### Table: defect formation energy and maximum gap near the Fermi level of point defects in crystals that contain tellurium

Here you find 11 point defects in crystals that contain tellurium, each with its defect formation energy and maximum gap near the Fermi level. These numbers come from rVV10 calculations run in VASP 6.6.1.

| crystal | crystal structure | defect | defect formation energy (eV) | max. gap near the Fermi level (eV) |
|---|---|---|---|---|
| W4Te7Se | Pm | Se-on-Te antisite (site 2 of 7), cell of 24 atoms | -0.680 | 0.68 |
| WMo3Te8 | P-6m2 | W-on-Mo antisite (site 2 of 2), cell of 36 atoms | 0.606 | 0.70 |
| PbBi2Te4 | R-3m | Pb-on-Te antisite (3-fold site), cell of 28 atoms | 1.217 | 0.25 |
| Ge4SnTe4Se | R3m | Ge vacancy (site 4 of 4), cell of 29 atoms | 0.914 | 0.78 |
| WTeSe | Cm | Te vacancy (site 2 of 4), cell of 23 atoms | 2.528 | 0.25 |
| GeBi2Sb2Te7 | P3m1 | Te vacancy (site 7 of 7), cell of 47 atoms | 1.448 | 0.31 |
| GeBi2Te4 | R3m | Te vacancy (next to 3 Bi), cell of 27 atoms | 1.535 | 0.31 |
| Ga4TeSe3 | P3m1 | Se vacancy (site 3 of 3), cell of 31 atoms | 2.703 | 0.24 |
| ScGe2SbTe5 | P3m1 | O interstitial, cell of 37 atoms | -2.184 | 0.46 |
| PbSb4Te7 | P-3m1 | Sb vacancy (site 2 of 2), cell of 35 atoms | 1.791 | 0.24 |
| Ge4SnTe4S | Cm | Ge vacancy (site 2 of 4), cell of 29 atoms | 1.062 | 0.78 |

In most cases, the crystal with the larger maximum gap near the Fermi level has the lower defect formation energy. An exception: the Ge vacancy in Ge4SnTe4S has a maximum gap near the Fermi level of 0.78 eV and the O interstitial in ScGe2SbTe5 one of 0.46 eV, so the maximum gap near the Fermi level of the Ge vacancy in Ge4SnTe4S is larger. Even so, the defect formation energy of the Ge vacancy in Ge4SnTe4S (1.062 eV) is higher than that of the O interstitial in ScGe2SbTe5 (-2.184 eV). The defect formation energy is highest for the Se vacancy in Ga4TeSe3 (2.703 eV) and lowest for the O interstitial in ScGe2SbTe5 (-2.184 eV). Each defect is neutral, and its energy assumes that atoms are exchanged with the pure elements.